# Crystals that contain cobalt and their product of resistivity and mean free path and net spin moment per atom

For 6 crystals that contain cobalt we calculated the product of resistivity and mean free path and net spin moment per atom with PBEsol in VASP, and the table collects those values.

| crystal | resistivity × mean free path (×10⁻¹⁶ Ω m²) | net moment per atom (μB) |
|---|---|---|
| FeCo (P4/nmm) | 7.16 | 2.0 |
| Co3Ag (P-6m2) | 7.94 | 1.2 |
| Co2NiCu (P-6m2) | 7.02 | 1.0 |
| Co5Os (R32) | 7.22 | 0.8 |
| CdCo3N (Pm-3m) | 10.87 | 0.6 |
| AlCoCuIr (F-43m) | 8.07 | 0.3 |

For net spin moment per atom, the two ends are FeCo at 2.0 μB and AlCoCuIr at 0.3 μB. If you sort by net spin moment per atom, the product of resistivity and mean free path mostly goes down, so a larger net spin moment per atom tends to come with a smaller product of resistivity and mean free path. If you compare FeCo with Co2NiCu, it goes against the trend. FeCo has the larger net spin moment per atom (2.0 μB against 1.0 μB), and still its product of resistivity and mean free path (7.16 ×10⁻¹⁶ Ω m²) is larger than that of Co2NiCu (7.02 ×10⁻¹⁶ Ω m²).